Comparing Debye temperature, longitudinal speed of sound and volume per atom in crystals of space group Pmmm

Each row is one of 13 crystals of space group Pmmm, with its Debye temperature, longitudinal speed of sound and volume per atom as calculated with PET-OMat-S in UPET 0.3.1.

```
crystal,elastic Debye temperature (K),longitudinal speed of sound (km/s),volume per atom (Å³)
Ta2AlCu,286.50,4.47,15.93
Ni3Au,307.35,4.54,12.59
LiLaGeP2,299.88,4.56,19.43
Co3Ag,362.88,4.90,12.73
Ta2Ni5Pd5,358.23,4.96,13.77
Fe3Ni4Pt,407.46,5.21,11.89
TiTaCoRu,349.36,5.26,14.76
Mn2Ni5Pt,431.45,5.34,11.93
Co3Pd,423.06,5.36,12.12
Ti2ZnSi,396.24,5.92,14.97
Mn2Al4GaNi,435.55,5.93,13.68
TiAlCoMo,403.06,5.94,14.05
TiV3O8,746.92,9.12,10.40
```

- There's a trend here: go to a higher Debye temperature and the volume per atom tends to be smaller.
- Take Ti2ZnSi and Ni3Au, though. The Debye temperature of Ti2ZnSi is higher, 396.24 K to 307.35 K, but its volume per atom, at 14.97 Å³, is larger than the 12.59 Å³ of Ni3Au.
- If we look down the volume per atom column, LiLaGeP2 has the largest volume per atom, 19.43 Å³, while TiV3O8 has the smallest volume per atom, 10.40 Å³.